The table below lists the Young's modulus, longitudinal speed of sound and transverse speed of sound of 14 crystals of space group Pmm2, all calculated at the MACE-MPA-0 level with MACE.

```
crystal       Young's modulus (GPa)  longitudinal speed of sound (km/s)  transverse speed of sound (km/s)
TiAl3                        117.75                                6.83                              3.71
Fe2Co3Ni2Pd                  221.89                                5.77                              3.10
GaB3SbAs3                    121.91                                5.47                              2.94
MnFe2Ni5Pd4                  210.80                                5.47                              2.94
CoNiCu2                      183.82                                5.34                              2.81
FeNi6Pt                      215.81                                5.43                              2.76
Ba2LaInCu2O7                 114.19                                4.83                              2.64
AlPt2Mo                      221.81                                5.00                              2.41
CsRbNa4B2O6                   51.57                                4.50                              2.40
Zn6Te2SeS3                    59.98                                4.20                              2.18
Ba10Al10InSn                  45.98                                3.55                              2.06
Ba10Al10InSb                  45.33                                3.53                              2.04
CeAuBiSb                      77.39                                3.08                              1.68
CdCuSeS                       37.46                                3.77                              1.63
```

No crystal in the table exceeds Fe2Co3Ni2Pd in Young's modulus (221.89 GPa), and none falls below CdCuSeS (37.46 GPa). Taken as a whole, the table shows the Young's modulus increasing with the transverse speed of sound, albeit not in every case.

The tendency does not hold for TiAl3 and AlPt2Mo. Although the transverse speed of sound of TiAl3 is higher (3.71 km/s as against 2.41 km/s), its Young's modulus of 117.75 GPa is lower than the 221.81 GPa of AlPt2Mo. A similar departure is seen for GaB3SbAs3 relative to FeNi6Pt: with a transverse speed of sound of 2.94 km/s against 2.76 km/s, GaB3SbAs3 has the higher value, and yet its Young's modulus is lower, 121.91 GPa compared with 215.81 GPa for FeNi6Pt. If one separates the 4 crystals that contain nickel from the others, the mean Young's modulus is 208.08 GPa in the first group and 89.34 GPa in the second. Although the transverse speed of sound of AlPt2Mo, 2.41 km/s, is close to that of CsRbNa4B2O6, 2.40 km/s, their Young's moduli differ markedly, at 221.81 GPa and 51.57 GPa.